## Computed band gap and mean nearest-neighbour distance for a set of crystals of space group P-43m

Calculations with PBEsol in GPAW 26.7.0 provided the band gap and mean nearest-neighbour distance of 8 crystals of space group P-43m, which are presented in the following table. The column for mean atomic mass is derived from the chemical formulae rather than from the calculations.

| crystal | band gap (eV) | mean atomic mass (u) | mean nearest-neighbour distance (Å) |
|---|---|---|---|
| GaIn3Bi4 | 0.00 | 156.26 | 2.8140 |
| ZrHf3Pt4Ge4 | 1.16 | 141.46 | 2.6451 |
| Al3GaBi4 | 0.00 | 123.32 | 2.7459 |
| NbCu3Te4 | 0.88 | 99.24 | 2.5816 |
| Zn4Te3O | 0.00 | 82.54 | 2.2729 |
| W3SiC4 | 0.00 | 78.46 | 1.9342 |
| Ti4GeC3 | 0.00 | 37.52 | 2.1016 |
| Ge3C5 | 1.14 | 34.74 | 1.7695 |

The mean nearest-neighbour distance ranges from 1.7695 Å for Ge3C5 to 2.8140 Å for GaIn3Bi4. Crystals with a larger mean nearest-neighbour distance tend to have a higher mean atomic mass as well, although the trend is not without exceptions. An exception is Al3GaBi4. Its mean nearest-neighbour distance (2.7459 Å) is larger than that of ZrHf3Pt4Ge4 (2.6451 Å), yet its mean atomic mass, 123.32 u, is lower than the 141.46 u of ZrHf3Pt4Ge4. Band gaps calculated with PBEsol are usually smaller than measured ones.